# Crystals of four elements: calculated density and minimum direct gap

The density and minimum direct gap of 10 crystals of four elements were obtained from PBE+D3(BJ) calculations performed with the unnamed plane-wave code and are collected in the table. The mean atomic mass is not a result of the calculations but follows directly from the chemical formula.

```json
[
  {"crystal": "WMo3Se6S2", "structure": "Cm", "density (g/cm³)": 7.3, "mean atomic mass (u)": 84.14, "minimum direct gap (eV)": 1.21},
  {"crystal": "WMo3Se4S4", "structure": "Cm", "density (g/cm³)": 6.8, "mean atomic mass (u)": 76.32, "minimum direct gap (eV)": 1.30},
  {"crystal": "ZnPbTeSe", "structure": "R3m", "density (g/cm³)": 6.3, "mean atomic mass (u)": 119.79, "minimum direct gap (eV)": 1.18},
  {"crystal": "ZrHfSe2S2", "structure": "P3m1", "density (g/cm³)": 5.9, "mean atomic mass (u)": 81.96, "minimum direct gap (eV)": 1.19},
  {"crystal": "In3TeSeS", "structure": "Cm", "density (g/cm³)": 5.3, "mean atomic mass (u)": 97.18, "minimum direct gap (eV)": 0.39},
  {"crystal": "ZrSn2Se3S3", "structure": "P3m1", "density (g/cm³)": 5.1, "mean atomic mass (u)": 73.53, "minimum direct gap (eV)": 1.09},
  {"crystal": "LiLaTiO4", "structure": "P4/nmm", "density (g/cm³)": 5.0, "mean atomic mass (u)": 36.82, "minimum direct gap (eV)": 2.51},
  {"crystal": "CuHClF", "structure": "R3m", "density (g/cm³)": 2.8, "mean atomic mass (u)": 29.75, "minimum direct gap (eV)": 1.14},
  {"crystal": "LiH3Se3C", "structure": "Pna2_1", "density (g/cm³)": 2.7, "mean atomic mass (u)": 32.36, "minimum direct gap (eV)": 1.93},
  {"crystal": "Al2PBrCl2", "structure": "P2/m", "density (g/cm³)": 2.5, "mean atomic mass (u)": 39.29, "minimum direct gap (eV)": 1.93}
]
```

Where the mean atomic mass is higher, the density is mostly higher too. A departure from this tendency is seen for In3TeSeS and WMo3Se4S4. Although the mean atomic mass of In3TeSeS (97.18 u) is higher than that of WMo3Se4S4 (76.32 u), its density is lower, at 5.3 g/cm³ against 6.8 g/cm³. For In3TeSeS, the mean atomic mass is higher than for WMo3Se4S4, yet the density is lower. This follows from the larger volume per atom of In3TeSeS, with 30.7 Å³ against 18.6 Å³. Since density equals mean atomic mass divided by volume per atom, the heavier mass is more than compensated.